In the table that follows, 12 crystals of three elements are listed together with their volume per atom and density. These values were not measured but calculated, with PET-OMAD-S+D3(BJ) in UPET. The mean atomic mass was not a result of the calculations. It followed directly from the formula.

<table>
<tr><th>crystal</th><th>structure</th><th>volume per atom (Å³)</th><th>density (g/cm³)</th><th>mean atomic mass (u)</th></tr>
<tr><td>ZrGeO4</td><td>I4_1/a</td><td>10.24</td><td>6.2</td><td>38.0</td></tr>
<tr><td>Si3SnO8</td><td>C2/m</td><td>8.72</td><td>5.3</td><td>27.6</td></tr>
<tr><td>Si3Ge3N8</td><td>Pm</td><td>11.26</td><td>4.4</td><td>29.6</td></tr>
<tr><td>Co4Si3Ge</td><td>R3</td><td>10.55</td><td>7.7</td><td>49.1</td></tr>
<tr><td>InHF2</td><td>P4/mmm</td><td>16.18</td><td>3.9</td><td>38.5</td></tr>
<tr><td>Ga3AlN4</td><td>Pm</td><td>10.96</td><td>5.5</td><td>36.5</td></tr>
<tr><td>ZrTiO4</td><td>I4_1md</td><td>11.32</td><td>5.0</td><td>33.8</td></tr>
<tr><td>TaNbO5</td><td>I4mm</td><td>18.68</td><td>4.5</td><td>50.6</td></tr>
<tr><td>Al2SbP</td><td>P-4m2</td><td>23.73</td><td>3.6</td><td>51.7</td></tr>
<tr><td>BeSnAs2</td><td>I-42d</td><td>21.17</td><td>5.4</td><td>69.4</td></tr>
<tr><td>YCuO2</td><td>R-3m</td><td>14.75</td><td>5.2</td><td>46.1</td></tr>
<tr><td>TaAgO3</td><td>R-3c</td><td>11.74</td><td>9.5</td><td>67.4</td></tr>
</table>

The volume per atom and the mean atomic mass went largely together: a larger volume per atom usually came with a higher mean atomic mass. One exception was Si3Ge3N8: its volume per atom was larger than that of ZrGeO4 (11.26 Å³ against 10.24 Å³), yet its mean atomic mass, 29.6 u, was lower than the 38.0 u of ZrGeO4. A further exception was ZrTiO4. Its volume per atom (11.32 Å³) was larger than that of Co4Si3Ge (10.55 Å³), yet its mean atomic mass (33.8 u) was lower than the 49.1 u found for Co4Si3Ge. Among the crystals of the table, Al2SbP had the largest volume per atom, at 23.73 Å³, and Si3SnO8 the smallest, at 8.72 Å³.